For this entry we calculated the outward shift of the neighbours and maximum shift of a host atom of 13 point defects in crystals that contain indium, using LDA as implemented in VASP 6.6.1.

```
crystal     crystal structure                                                defect  mean outward shift of neighbours (Å)  max. shift of a host atom (Å)
YScInN3                  P3m1                           Y vacancy, cell of 23 atoms                                 0.136                          0.164
Al3InN4                 Pm-3m                          Al vacancy, cell of 31 atoms                                 0.181                          0.197
AlGaIn4N6                P3m1     Ga-on-In antisite (site 4 of 4), cell of 36 atoms                                −0.163                          0.190
Ga2InAs3                 Imm2  As vacancy (next to 3 Ga and 1 In), cell of 29 atoms                                −0.233                          0.992
AlIn3O6                    R3                   In-on-Al antisite, cell of 40 atoms                                 0.171                          0.212
AlInSbN                   R3m                           N vacancy, cell of 27 atoms                                −1.025                          1.025
GaInSb2                  P3m1                   In-on-Ga antisite, cell of 36 atoms                                 0.126                          0.127
Al3InC3                 P-6m2            Al vacancy (4-fold site), cell of 27 atoms                                 0.839                          1.118
Ga2InSbAs2               P3m1                   Ga-on-In antisite, cell of 24 atoms                                −0.125                          0.143
ScZnInO4                  R3m   O vacancy (next to 1 Sc and 3 Zn), cell of 27 atoms                                −0.066                          0.156
Al2In3AsP4                R3m   In vacancy (next to 1 As and 3 P), cell of 29 atoms                                −0.398                          0.590
AlGa4InN6                  Cm            Ga vacancy (site 3 of 4), cell of 35 atoms                                 0.255                          0.309
Al2GaInO6                  Cm   O vacancy (next to 3 Al and 1 Ga), cell of 29 atoms                                −0.069                          0.853
```

As far as this table goes, the maximum shift of a host atom and the outward shift of the neighbours are not related in any obvious way. Of all the entries, the Al vacancy in Al3InC3 has the largest maximum shift of a host atom, at 1.118 Å, and the In-on-Ga antisite in GaInSb2 has the smallest, at 0.127 Å.